VASP 6.6.1 calculations at the r2SCAN level provide the change in volume per atom and distance to the site's neighbours listed here for 8 point defects in crystals that contain aluminium.

```
crystal       crystal structure                      defect  change in volume (%)  mean distance to neighbours (Å)
Al2In2SbAs2P                 Pm                      25% Mg                 -1.41                           2.6843
Al2O3                       R3m  Cd-doped, cell of 35 atoms                  4.61                           2.0833
AlCu                        P-1                      20% Ag                  5.82                           2.6823
Al2In4SbAs5                  Cm  Ge-doped, cell of 24 atoms                  1.22                           2.5953
AlIn4As3P2                  R3m  Sn-doped, cell of 30 atoms                  1.13                           2.6513
ScAl2InS6                    R3                    12.5% Hg                  1.99                           2.6698
Sc2AlN3                  I4/mmm                    6.67% Se                  8.75                           2.4967
AlIn2N3                    P3m1  Si-doped, cell of 36 atoms                  0.21                           1.8429
```

For this set of crystals, change in volume per atom and distance to the site's neighbours vary without any clear connection. Of the crystals in the table, 3 contain arsenic. Their mean distance to the site's neighbours is 2.6436 Å, while the remaining ones average 2.3550 Å. With 2.6843 Å, Al2In2SbAs2P with 25% Mg has the largest distance to the site's neighbours listed, while Si-doped AlIn2N3 has the smallest at 1.8429 Å.